# Gallium vacancies, outward shift of the neighbours, maximum shift of a host atom and defect formation energy

Below are the outward shift of the neighbours, maximum shift of a host atom and defect formation energy of 17 gallium vacancies. All values were calculated with PBE, using VASP 6.6.1.

| crystal | crystal structure | defect | mean outward shift of neighbours (Å) | max. shift of a host atom (Å) | defect formation energy (eV) |
|---|---|---|---|---|---|
| AlGaInP3 | P3m1 | Ga vacancy (site 1 of 2), cell of 35 atoms | -0.036 | 0.1 | 4.3 |
| GaInSb2 | P-4m2 | Ga vacancy, cell of 31 atoms | -0.312 | 0.3 | 2.2 |
| AlGaSbAs | R3m | Ga vacancy, cell of 27 atoms | -0.350 | 0.4 | 2.0 |
| GaAlN2 | P3m1 | Ga vacancy (site 2 of 2), cell of 31 atoms | 0.182 | 0.2 | 6.9 |
| Ti2GaAs3 | P-6m2 | Ga vacancy, cell of 23 atoms | 0.001 | 0.1 | 0.2 |
| LaGa2BiO6 | R3 | Ga vacancy (site 2 of 2), cell of 29 atoms | 0.199 | 0.5 | 6.5 |
| GaCuSe2 | I-42d | Ga vacancy, cell of 31 atoms | -0.114 | 0.2 | 2.3 |
| Ga6Sb2As3P | Pmm2 | Ga vacancy (site 5 of 6), cell of 23 atoms | -0.371 | 1.0 | 2.2 |
| GaB3P4 | P-43m | Ga vacancy, cell of 31 atoms | -0.197 | 0.2 | 2.6 |
| GaBP2 | R3m | Ga vacancy, +1% biaxial strain in the (0001) plane, cell of 27 atoms | -0.287 | 0.4 | 2.5 |
| ScAlGaN3 | Imm2 | Ga vacancy, cell of 29 atoms | 0.122 | 0.2 | 4.7 |
| GaInN2 | P3m1 | Ga vacancy, −1% biaxial strain in the (0001) plane, cell of 35 atoms | 0.325 | 0.3 | 6.7 |
| AlGaInN3 | P3m1 | Ga vacancy, −1.5% biaxial strain in the (0001) plane, cell of 23 atoms | 0.201 | 0.2 | 6.6 |
| Al2Ga4PN5 | P3m1 | Ga vacancy (site 4 of 4), cell of 35 atoms | 0.340 | 0.6 | 5.2 |
| GaCu3 | P6_3/mmc | Ga vacancy, cell of 23 atoms | -0.031 | 0.1 | 1.6 |
| Ga4Sb3P | P-43m | Ga vacancy, cell of 31 atoms | -0.261 | 0.4 | 2.1 |
| Al3GaP4 | P-43m | Ga vacancy, cell of 31 atoms | -0.035 | 0.0 | 4.6 |

The outward shift of the neighbours and the defect formation energy tend to rise together. The Ga vacancy in Ti2GaAs3 and the Ga vacancy in GaBP2 run against this tendency. The Ga vacancy in Ti2GaAs3 has the larger outward shift of the neighbours, 0.001 Å against -0.287 Å, but its defect formation energy, 0.2 eV, is lower than the 2.5 eV of the Ga vacancy in GaBP2. Highest value of outward shift of the neighbours: the Ga vacancy in Al2Ga4PN5, 0.340 Å. Lowest value: the Ga vacancy in Ga6Sb2As3P, -0.371 Å. Mean outward shift of the neighbours: 0.234 Å for the 5 crystals that contain nitrogen, -0.149 Å for the rest.